## Minimum optical phonon frequency, static permittivity and minimum direct gap of crystals of two elements

This table collects minimum optical phonon frequency, static permittivity and minimum direct gap for 10 crystals of two elements, each calculated with PBE in Quantum ESPRESSO.

```
crystal     structure  min. optical phonon at Γ (cm⁻¹)  static relative permittivity  minimum direct gap (eV)
ZrO2         fluorite                           219.19                          48.3                    3.751
ZrO2           Pca2_1                           116.59                          28.9                    3.982
TeO2         P4_32_12                            53.75                          25.1                    2.843
Y2O3             Pbcn                            93.52                          20.5                    4.346
WN2          P6_3/mmc                           120.76                          14.1                    1.705
BaH2         fluorite                           512.86                          11.1                    2.107
BAs          wurtzite                           133.04                           9.8                    2.067
ZnS          wurtzite                            69.89                           9.2                    2.084
Li2Te    antifluorite                           246.05                           8.7                    3.164
InF3        ReO3 type                           112.25                           5.9                    4.074
```

- Static permittivity ranges from 5.9 for InF3 up to 48.3 for ZrO2 (fluorite).
- Minimum direct gap does not follow static permittivity in any clear way here.
- The mean static permittivity is 30.7 among the 4 crystals that contain oxygen and 9.8 among the others.